Lattice parameter c and volume per atom in a set of crystals of space group I-42d that contain phosphorus

We calculated the lattice parameter c and volume per atom of 9 crystals of space group I-42d that contain phosphorus with SevenNet-0 in SevenNet, and the table collects the results. The formula alone fixes the mean atomic mass, so this column is not a calculated result.

| crystal | c (Å) | volume per atom (Å³) | mean atomic mass (u) |
|---|---|---|---|
| ZnSiP2 | 10.5386 | 19.3 | 39 |
| ZnSnP2 | 11.4148 | 23.3 | 62 |
| MgSiP2 | 10.3901 | 21.2 | 29 |
| CdSiP2 | 10.4696 | 21.7 | 51 |
| ZnGeP2 | 10.8429 | 20.5 | 50 |
| B2PN | 7.8769 | 8.4 | 17 |
| CdGeP2 | 10.9225 | 23.2 | 62 |
| BeSnP2 | 10.9894 | 20.1 | 47 |
| MgGeP2 | 10.8566 | 22.6 | 40 |

Crystals with a larger lattice parameter c mostly have a higher mean atomic mass as well. For MgGeP2 and CdSiP2, the lattice parameter c is 10.8566 Å and 10.4696 Å, and the mean atomic mass is 40 u and 51 u. Here the crystal with the larger lattice parameter c has the lower mean atomic mass, against the tendency. Of all entries, ZnSnP2 has the largest lattice parameter c (11.4148 Å) and B2PN has the smallest (7.8769 Å).